We ran PET-OMAD-S calculations in UPET 0.3.1 for 13 crystals that contain oxygen, and the table gives their volume per atom and density.

```
crystal             volume per atom (Å³)  density (g/cm³)
CsNb2TlO7 (P4/mmm)                15.449              6.2
Ta2NbWO8 (P2/m)                   11.497              9.2
TiNbIr2O8 (Cmmm)                  10.843              8.3
Ta2NbWO8 (P-1)                    11.500              9.2
KO (P6_3/mmc)                     17.641              2.6
V2BiSbO8 (P422)                   12.120              6.4
HfSi3O8 (C2)                      18.019              3.0
HfO2 (Pa-3)                       11.249             10.4
LaClO (P4/nmm)                    19.667              5.4
Ag2MoO4 (spinel)                  13.965              6.4
Zr3Hf2O10 (I4/mmm)                10.714              8.2
KAgO (I4/mmm)                     21.602              4.2
SnSiO4 (P-3m1)                    21.947              2.7
```

There is a tendency for the density to be lower in crystals whose volume per atom is larger. KAgO and KO go against this. The volume per atom is 21.602 Å³ for KAgO and 17.641 Å³ for KO, while the density is 4.2 g/cm³ for KAgO and 2.6 g/cm³ for KO, so KAgO has the higher density despite its larger volume per atom. For KAgO the mean atomic mass is 54.32 u, and for KO it is 27.55 u. This is why KAgO ends up denser, even with the larger volume per atom. HfO2 tops the table in density with 10.4 g/cm³, while KO comes last with 2.6 g/cm³.